### Calculated substitution energy and change in volume per atom of point defects in crystals that contain strontium

The following table holds calculated substitution energy and change in volume per atom for 17 point defects in crystals that contain strontium. The calculations used PET-MAD-S 1.6 and were run in UPET.

```
crystal    crystal structure                                                               defect  substitution energy (eV)  change in volume (%)
Ba2SrSi6                 P-1                                            K-doped, cell of 36 atoms                     1.070                 −0.13
Sr2TiRuO6             P4/mmm                                           Na-doped, cell of 40 atoms                     3.624                 −0.83
Sr2TiNbO6               I4/m                                           La-doped, cell of 30 atoms                    −0.122                  0.20
SrSi2               I4_1/amd                                           La-doped, cell of 30 atoms                    −0.899                 −0.84
SrPdP               P6_3/mmc                                            S-doped, cell of 24 atoms                    −0.858                 −0.25
SrAg4SbAs                R3m                                           Si-doped, cell of 28 atoms                     0.967                 −0.37
Sr3LaSi8                 R32                                           Ga-doped, cell of 24 atoms                    −0.316                  0.58
SrCuSb              P6_3/mmc                                           Sn-doped, cell of 24 atoms                     1.225                  0.41
SrLi2GeS4              I-42m  Al-doped, +0.8% biaxial strain in the (001) plane, cell of 32 atoms                    −1.044                  0.06
Ba3SrSi8                C2/m                                           Ge-doped, cell of 36 atoms                    −0.202                  0.46
BaSrIn2O5                 Cc                                            Y-doped, cell of 36 atoms                    −1.087                 −1.79
SrCaTi2O6              I-42m                                           Pb-doped, cell of 40 atoms                     4.713                  0.27
SrCu4As2                R-3m                                           Lu-doped, cell of 28 atoms                     0.315                 −3.05
SrTe               rock salt                                           Hg-doped, cell of 32 atoms                     4.629                 −1.19
SrAl2Si2               P-3m1                                           Zn-doped, cell of 30 atoms                     0.283                 −0.02
SrPd2Ge2              I4/mmm                                           Si-doped, cell of 25 atoms                    −0.137                 −0.75
SrAg4BiSb                R3m                                           Mg-doped, cell of 28 atoms                    −0.766                  0.64
```

The substitution energy ranges from −1.087 eV for Y-doped BaSrIn2O5 to 4.713 eV for Pb-doped SrCaTi2O6. Knowing the substitution energy of a crystal here says little about its change in volume per atom. A mean substitution energy of 2.738 eV is found for the 3 crystals that contain titanium, compared with 0.227 eV for the rest. All defects are taken as neutral. Their energies are given for atoms exchanged with the pure elements.